## Table of surface energy and mean nearest-neighbour distance for films that contain arsenic

Calculations with PET-OMat-S+D3(BJ) in UPET provide the surface energy and mean nearest-neighbour distance of 12 films that contain arsenic, which are given in the table below.

```
crystal          crystal structure    film  surface energy (J/m²)  mean nearest-neighbour distance (Å)
AlTlAsP(11-20)                P3m1  10.3 Å                    0.5                                 2.46
InAs(110)              zinc blende   4.3 Å                    0.6                                 2.62
GaIn5As6(010)                   Cm  13.0 Å                    0.7                                 2.58
GaIn2SbAs2(010)               Imm2  12.9 Å                    0.7                                 2.57
GaAs(10-10)               wurtzite  13.8 Å                    0.7                                 2.44
Al2SbAs(11-20)                 R3m   8.5 Å                    0.8                                 2.50
GaInAsP(11-20)                 R3m   8.3 Å                    0.8                                 2.42
GaAlAs2(11-20)                 R3m   8.0 Å                    0.9                                 2.45
Al6SbAs3P2(010)                 Cm  12.1 Å                    0.9                                 2.40
Al2AsP(11-20)                  R3m  11.8 Å                    1.0                                 2.37
FeAs2(010)                    Pnnm  17.6 Å                    1.8                                 2.33
B6As(10-11)                   R-3m   9.7 Å                    3.0                                 1.76
```

The mean nearest-neighbour distance is largest for InAs(110), at 2.62 Å, and smallest for B6As(10-11), at 1.76 Å. In general, a larger mean nearest-neighbour distance goes together with a lower surface energy. Compare GaIn5As6(010) with AlTlAsP(11-20). The mean nearest-neighbour distance is larger for GaIn5As6(010) (2.58 Å, against 2.46 Å), while the surface energy of GaIn5As6(010) is higher (0.7 J/m², against 0.5 J/m²). Likewise, Al2SbAs(11-20) has a larger mean nearest-neighbour distance than GaAs(10-10), 2.50 Å as opposed to 2.44 Å, but its surface energy of 0.8 J/m² is higher than that of GaAs(10-10), which is 0.7 J/m².